**Crystals of space group Cmcm, effective hole mass, density and band gap**

The table below gives effective hole mass, density and band gap for 10 crystals of space group Cmcm, all calculated with PBEsol using VASP.

| crystal | hole mass (mₑ) | density (g/cm³) | band gap (eV) |
|---|---|---|---|
| YScInN3 | 0.38 | 6.3 | 0.53 |
| MnSO4 | 1.23 | 3.5 | 1.22 |
| KAuSe | 0.72 | 6.0 | 1.74 |
| TlCu2Br3 | 0.96 | 6.1 | 1.79 |
| TlCl | 0.45 | 6.9 | 2.14 |
| BaO2 | 2.13 | 4.6 | 2.47 |
| Lu3NbO7 | 3.39 | 8.9 | 2.69 |
| La3NbO7 | 2.10 | 6.4 | 2.87 |
| MgZrO3 | 1.04 | 4.6 | 3.04 |
| NaBBr4 | 2.17 | 3.2 | 4.19 |

As a rule, the larger the effective hole mass, the larger the band gap, although the trend is not strict. One exception is MnSO4: its effective hole mass is larger than that of TlCl (1.23 mₑ against 0.45 mₑ), yet its band gap is smaller (1.22 eV against 2.14 eV).